## Width of the top valence band, band gap and shortest interatomic distance in a set of crystals of space group P-3m1

For 6 crystals of space group P-3m1, the width of the top valence band, band gap and shortest interatomic distance were obtained from r2SCAN calculations carried out with the unnamed plane-wave code, and the results are collected in the following table.

| crystal | top valence band width (eV) | band gap (eV) | shortest distance (Å) |
|---|---|---|---|
| ScAgSe2 | 1.8 | 1.0 | 2.724 |
| Ba3As2 | 0.8 | 0.6 | 3.283 |
| La2O3 | 0.4 | 4.2 | 2.366 |
| RbScS2O8 | 0.3 | 4.8 | 1.446 |
| BaMg2FeH8 | 0.5 | 1.9 | 1.565 |
| Ga2S3 | 1.0 | 0.7 | 2.334 |

At the upper end of the range of band gaps stands RbScS2O8 with 4.8 eV, and at the lower end Ba3As2 with 0.6 eV. A larger band gap is usually accompanied by a smaller width of the top valence band in this table. Not every crystal fits. ScAgSe2 has a larger band gap than Ba3As2 (1.0 eV against 0.6 eV), but a larger width of the top valence band (1.8 eV against 0.8 eV).